The following 11 point defects in crystals that contain aluminium were calculated with r2SCAN0 in VASP 6.6.1. The table gives their maximum atomic spin moment and gap between filled and empty levels. Geometries come from a prior relaxation with PBEsol.

```
crystal    crystal structure                                                                                       defect  max. spin moment of an atom (μB)  gap between filled and empty levels (eV)
Al2In2PN3                 Pm  In vacancy (next to 2 N and 2 P), −2.4% biaxial strain in the (001) plane, cell of 31 atoms                             0.572                                      2.12
InAlN2                  P3m1                                                   Al vacancy (site 1 of 2), cell of 31 atoms                             0.593                                      1.49
AlGaP2Se8                 C2                                                                                     12.5% Cl                             0.192                                      1.84
InAlSb2                 P3m1                                  In-on-Sb antisite (next to 1 Al and 3 In), cell of 36 atoms                             0.253                                      1.16
LiAlO2                  P3m1                                                                   Pb-doped, cell of 36 atoms                             0.217                                      0.00
Ta3Al3N8                  Pm                                                   Al vacancy (site 3 of 3), cell of 41 atoms                             0.574                                      1.75
AlAs                wurtzite                                                                   Sn-doped, cell of 48 atoms                             0.117                                      0.97
Al2S3                   R-3c                                                           S-on-Al antisite, cell of 30 atoms                             0.326                                      2.01
AlF3                    R-3c                                                            Al interstitial, cell of 33 atoms                             0.113                                      3.12
LiAlS2                  P3m1                                                                   Sn-doped, cell of 36 atoms                             0.242                                      1.70
KAlGeO4                 P31c                                                                                       25% Si                             0.274                                      2.36
```

Of the crystals in the table, the Al vacancy in InAlN2 has the largest maximum atomic spin moment, at 0.593 μB, and the Al interstitial in AlF3 has the smallest maximum atomic spin moment, at 0.113 μB. The data give no clear connection between maximum atomic spin moment and gap between filled and empty levels. The 3 crystals that contain nitrogen have a mean maximum atomic spin moment of 0.580 μB, against 0.217 μB for the others.